Table of band gaps for crystals with the wurtzite structure

The following table holds results for 10 crystals with the wurtzite structure, namely their band gaps. These were computed with PW91 in GPAW 26.7.0. Before these calculations, the structures had been relaxed with a different method, PBE. The mean atomic mass follows from the formula of each crystal, so it is known before any calculation is run.

```
crystal  mean atomic mass (u)  band gap (eV)
AlN                      20.5           4.03
AlP                      29.0           2.02
GaP                      50.3           1.31
AlAs                     51.0           1.70
CdS                      72.2           1.05
AlSb                     74.4           0.98
MgTe                     76.0           2.38
GeSn                     95.7           0.00
CdSe                     95.7           0.50
ZnTe                     96.5           1.07
```

The band gap mostly runs against the mean atomic mass, so that a higher mean atomic mass tends to come with a smaller band gap. GaP and MgTe are one counterexample. The mean atomic mass of MgTe (76.0 u) is higher than that of GaP (50.3 u), but the band gap of MgTe (2.38 eV) is larger than that of GaP (1.31 eV). Taken together, the 4 crystals in the table that contain aluminium have a mean band gap of 2.18 eV. For the other crystals, the mean is 1.05 eV.